The following table holds calculated values of the maximum atomic spin moment and band gap for 7 crystals of space group Pmmn. The calculations were done with PBE in CP2K. Before these calculations, the structures were relaxed with PBEsol. The column with the mean atomic mass is given by the formula alone and is not a calculated result.

```
crystal,max. spin moment of an atom (μB),mean atomic mass (u),band gap (eV)
LiV2O5,0.601,23.60,0.22
CrAl2N3,2.788,24.66,0.00
FeNi,2.660,57.27,0.00
KV2O5,0.611,27.62,0.45
RbV2O5,0.612,33.42,0.46
NaV2O5,0.606,25.61,0.35
CoSi,0.401,43.51,0.00
```

- When one element is exchanged for heavier members of the same group, as in LiV2O5 0.22 eV, NaV2O5 0.35 eV, KV2O5 0.45 eV, RbV2O5 0.46 eV, the band gap rises at each step.
- In this table, the mean atomic mass does not follow the band gap in any clear way.
- A mean band gap of 0.37 eV is found for the 4 crystals that contain vanadium, compared with 0.00 eV for the rest.